The table collects calculated outward shift of the neighbours, defect formation energy and maximum shift of a host atom for 8 point defects in crystals that contain tungsten. The method was PET-MAD-S 1.6+D3(BJ), and the program UPET 0.3.1.

| crystal | crystal structure | defect | mean outward shift of neighbours (Å) | defect formation energy (eV) | max. shift of a host atom (Å) |
|---|---|---|---|---|---|
| WMoP2Cl2 | P3m1 | Cl vacancy (next to 3 W), +2.25% biaxial strain in the (0001) plane, cell of 23 atoms | −0.012 | 3.1 | 0.04 |
| WMoSe4 | P-6m2 | Mo vacancy, +0.75% biaxial strain in the (0001) plane, cell of 23 atoms | −0.043 | 5.1 | 0.04 |
| W3MoSe7S | P3m1 | Se vacancy (site 4 of 7), cell of 35 atoms | −0.032 | 3.4 | 0.05 |
| W2Se3S | P-6m2 | Se-on-S antisite, cell of 36 atoms | 0.048 | 0.5 | 0.05 |
| WMo3Se4S4 | Cm | Se vacancy (site 4 of 4), cell of 23 atoms | 0.040 | 2.9 | 0.06 |
| WMoS4 | P-6m2 | W vacancy, cell of 23 atoms | −0.001 | 5.6 | 0.07 |
| W4SeS7 | – | S vacancy (site 1 of 3), sheet, cell of 35 atoms | 0.015 | 3.3 | 0.10 |
| WMoTeSe3 | P3m1 | Te-on-Mo antisite, cell of 24 atoms | 0.153 | 4.9 | 0.16 |

By and large, maximum shift of a host atom and outward shift of the neighbours rise together in this table, with a larger maximum shift of a host atom usually meaning a larger outward shift of the neighbours. Compare the W vacancy in WMoS4 with the Se-on-S antisite in W2Se3S. The maximum shift of a host atom of the W vacancy in WMoS4 is 0.07 Å, that of the Se-on-S antisite in W2Se3S 0.05 Å, and yet the outward shift of the neighbours of the W vacancy in WMoS4 (−0.001 Å) is smaller than that of the Se-on-S antisite in W2Se3S (0.048 Å).

All defects considered here are neutral. Their energies are given for atoms exchanged with the pure elements.